Calculated values of change in volume per atom, density of states near the Fermi level and distance to the site's neighbours are given below for 12 point defects in crystals that contain nitrogen. All were obtained with r2SCAN in VASP.

| crystal | crystal structure | defect | change in volume (%) | DOS within 0.4 eV of the Fermi level (states/eV per atom) | mean distance to neighbours (Å) |
|---|---|---|---|---|---|
| VCrWN3 | P3m1 | 16.7% C | 0.21 | 0.515 | 2.10 |
| HfTiN2 | Pmmn | Ge-doped, cell of 32 atoms | 1.25 | 0.322 | 2.22 |
| Zr2Ti3N5 | I4/mmm | 20% C | 1.72 | 0.382 | 2.25 |
| HfTi4N5 | R-3m | 20% O | 0.35 | 0.430 | 2.25 |
| Zr3Hf2CN4 | R-3m | 11.1% Ta | -0.93 | 0.296 | 2.25 |
| WMoN2 | P3m1 | O-doped, cell of 32 atoms | 0.22 | 0.334 | 2.26 |
| TaNb3C2N2 | Pmm2 | 25% O | 0.09 | 0.449 | 2.28 |
| Hf5TiC2N4 | C2/m | 20% Zr | 0.79 | 0.276 | 2.30 |
| ZrNbCN | P3m1 | 11.1% O | 0.08 | 0.250 | 2.33 |
| Hf2CN | P2/m | H-doped, cell of 24 atoms | 0.04 | 0.212 | 2.34 |
| Zr3HfN4 | Cmmm | 6.25% P | 3.27 | 0.314 | 2.45 |
| TaNbCN | Pmm2 | 12.5% P | 3.76 | 0.319 | 2.47 |

Of the crystals listed, TaNbCN with 12.5% P has the largest change in volume per atom, at 3.76 %, and Zr3Hf2CN4 with 11.1% Ta the smallest, at -0.93 %. No clear relation between the density of states near the Fermi level and the change in volume per atom is found in this table. A similar density of states near the Fermi level does not imply a similar change in volume per atom: Ge-doped HfTiN2 and TaNbCN with 12.5% P, with 0.322 states/eV per atom and 0.319 states/eV per atom, have a change in volume per atom of 1.25 % and 3.76 %, respectively.